### Calculated band gap, effective electron mass and formation energy for crystals that contain antimony

The table below lists the band gap, effective electron mass and formation energy of 11 crystals that contain antimony, calculated with r2SCAN in VASP 6.6.1. The mean atomic mass in the table is not a result of the calculations. It follows directly from the formula.

| crystal | structure | band gap (eV) | electron mass (mₑ) | mean atomic mass (u) | formation energy (eV/atom) |
|---|---|---|---|---|---|
| TiRhSb | half-Heusler | 0.939 | 0.65 | 90.85 | −0.9483 |
| Na3SbO4 | I-43m | 2.877 | 0.42 | 31.84 | −1.6681 |
| PbSbAsO6 | P312 | 2.652 | 0.38 | 55.54 | −1.5206 |
| Al7Sb4As3 | Cm | 1.165 | 0.35 | 64.33 | −0.3875 |
| CuAgSb2Se4 | Pmn2_1 | 0.760 | 0.27 | 91.35 | −0.2331 |
| K2AuSbCl6 | Fm-3m | 0.334 | 0.27 | 60.96 | −1.2699 |
| Al8Ga2Sb5AsP4 | C2 | 1.095 | 0.24 | 58.15 | −0.3869 |
| AlGa5SbAs5 | P2 | 0.833 | 0.06 | 72.66 | −0.4305 |
| LiCdSb | P6_3mc | 0.513 | 0.05 | 80.37 | −0.4375 |
| Ga4CdSb4S | R3m | 0.367 | 0.04 | 91.04 | −0.3360 |
| AlGa2In3Sb6 | Cm | 0.299 | 0.03 | 103.45 | −0.2157 |

There is a general tendency for the effective electron mass and the band gap to rise together, though not in every case. K2AuSbCl6 and AlGa5SbAs5 go against this. The effective electron mass of K2AuSbCl6 is larger (0.27 mₑ against 0.06 mₑ), but its band gap is smaller than that of AlGa5SbAs5 (0.334 eV against 0.833 eV).